# Films with (110) faces that contain gold: net spin moment per atom and surface energy

This table covers 7 films with (110) faces that contain gold. It gives their net spin moment per atom and surface energy, calculated with PBE. The program was Quantum ESPRESSO.

\begin{tabular}{lrrrr}
\hline
crystal & crystal structure & film & net moment per atom (μB) & surface energy (J/m²) \\
\hline
Zn2CoAu(110) & P4/mmm & 4.4 Å & 0.376 & 0.9 \\
ZrMnInAu(110) & P4mm & 4.9 Å & 0.732 & 0.9 \\
CrAu4(110) & I4/m & 9.2 Å & 0.802 & 1.0 \\
MnAlAu2(110) & Heusler & 9.0 Å & 1.042 & 1.0 \\
MnCo2Au(110) & Pmm2 & 6.4 Å & 1.896 & 1.5 \\
Fe2CoAu(110) & Pmmm & 6.5 Å & 1.913 & 1.6 \\
Mn2NiAu(110) & P4/mmm & 6.3 Å & 2.198 & 1.3 \\
\hline
\end{tabular}

Crystals that contain cobalt: 3 entries, mean surface energy 1.3 J/m². All others: mean surface energy 1.1 J/m². As a rule, the net spin moment per atom is larger where the surface energy is higher. The rule is not strict. Compare MnCo2Au(110) and Mn2NiAu(110). The surface energy of MnCo2Au(110) is higher: 1.5 J/m² against 1.3 J/m². But its net spin moment per atom is smaller: 1.896 μB against 2.198 μB.